Each row is one of 14 films with (110) faces, and the columns give its work function and density of states near the Fermi level as calculated with PBEsol using Quantum ESPRESSO. Before these calculations, the structures had been relaxed with a different method, PBE.

<table>
<tr><th>crystal</th><th>crystal structure</th><th>film</th><th>work function (eV)</th><th>DOS within 0.2 eV of the Fermi level (states/eV per atom)</th></tr>
<tr><td>Au2Pd7(110)</td><td>–</td><td>12 Å, Au at the surface</td><td>5.30</td><td>1.724</td></tr>
<tr><td>NiRu(110)</td><td>P4/mmm</td><td>16.5 Å</td><td>5.00</td><td>1.523</td></tr>
<tr><td>K(110)</td><td>bcc</td><td>11.2 Å</td><td>2.45</td><td>0.888</td></tr>
<tr><td>Al2CoNi(110)</td><td>Pmm2</td><td>8.7 Å</td><td>4.63</td><td>0.876</td></tr>
<tr><td>FeNi(110)</td><td>P4/mmm</td><td>10.7 Å</td><td>4.71</td><td>0.856</td></tr>
<tr><td>TiRu(110)</td><td>CsCl type</td><td>13.1 Å</td><td>4.52</td><td>0.640</td></tr>
<tr><td>WSiGe(110)</td><td>–</td><td>12 Å, Ge at the surface</td><td>4.45</td><td>0.632</td></tr>
<tr><td>Li3Mg2(110)</td><td>–</td><td>9 Å, Li at the surface</td><td>3.26</td><td>0.552</td></tr>
<tr><td>AlNi(110)</td><td>CsCl type</td><td>16.4 Å</td><td>4.84</td><td>0.495</td></tr>
<tr><td>HfAuPd(110)</td><td>–</td><td>10 Å, Au at the surface</td><td>4.65</td><td>0.478</td></tr>
<tr><td>Al2NiRh(110)</td><td>P4/mmm</td><td>8.4 Å</td><td>4.86</td><td>0.471</td></tr>
<tr><td>ZnAu(110)</td><td>CsCl type</td><td>13.5 Å</td><td>4.98</td><td>0.313</td></tr>
<tr><td>LiAg(110)</td><td>–</td><td>11 Å, Li at the surface</td><td>3.60</td><td>0.309</td></tr>
<tr><td>Ni2SiGe(110)</td><td>Pmm2</td><td>9.1 Å</td><td>4.74</td><td>0.286</td></tr>
</table>

Au2Pd7(110) has the largest work function, 5.30 eV, and K(110) the smallest, 2.45 eV. Compare the density of states near the Fermi level and work function columns: no clear pattern links them. Compare K(110) and Al2CoNi(110): the density of states near the Fermi level is almost equal (0.888 states/eV per atom against 0.876 states/eV per atom), while the work function is 2.45 eV against 4.63 eV.